## Surface energy, ionisation energy and mean nearest-neighbour distance of films that contain germanium

The table below lists the surface energy, ionisation energy and mean nearest-neighbour distance of 14 films that contain germanium, as calculated with r2SCAN in the unnamed code.

| crystal | crystal structure | film | surface energy (J/m²) | ionisation energy (eV) | mean nearest-neighbour distance (Å) |
|---|---|---|---|---|---|
| SiGeO4(100) | Cmmm | 6.1 Å | 1.08 | 8.58 | 1.74 |
| Ti2GeSnO8(010) | Immm | 9.8 Å | 1.25 | 7.76 | 1.90 |
| GeSnO4(001) | P2_1/c | 5.1 Å | 1.49 | 7.63 | 1.85 |
| ThGeO4(001) | I4_1/a | 5.7 Å | 1.08 | 6.89 | 1.86 |
| CdGeN2(010) | Pna2_1 | 3.4 Å | 1.44 | 5.75 | 1.86 |
| ZnGeN2(11-20) | R3m | 4.8 Å | 1.50 | 5.75 | 1.82 |
| CuGeAsSe(11-20) | R3m | 3.9 Å | 0.44 | 5.33 | 2.34 |
| Si6GeC(11-20) | R3m | 3.7 Å | 0.98 | 5.16 | 2.10 |
| GeSnSeS(11-20) | R3m | 6.0 Å | 0.32 | 5.15 | 2.45 |
| Zn2GeSnAs4(100) | I-4 | 8.6 Å | 0.91 | 5.10 | 2.45 |
| Si3Ge2SnC2(11-20) | P3m1 | 9.0 Å | 0.81 | 4.89 | 2.08 |
| GeSn4Te4Se(11-20) | R3m | 6.5 Å | 0.33 | 4.80 | 2.77 |
| Si2GeC(11-20) | P3m1 | 8.7 Å | 0.37 | 4.58 | 2.00 |
| CaMgGe(110) | half-Heusler | 9.6 Å | 0.77 | 3.67 | 2.82 |

Crystals with a higher surface energy mostly have a smaller mean nearest-neighbour distance. This does not hold for Zn2GeSnAs4(100) and Si2GeC(11-20). The surface energy of Zn2GeSnAs4(100) is higher (0.91 J/m² against 0.37 J/m²), but its mean nearest-neighbour distance is larger (2.45 Å against 2.00 Å).

ZnGeN2(11-20) is found to have the highest surface energy in the table (1.50 J/m²), while GeSnSeS(11-20) has the lowest (0.32 J/m²). The mean surface energy is 0.36 J/m² among the 3 crystals that contain selenium and 1.06 J/m² among those that do not.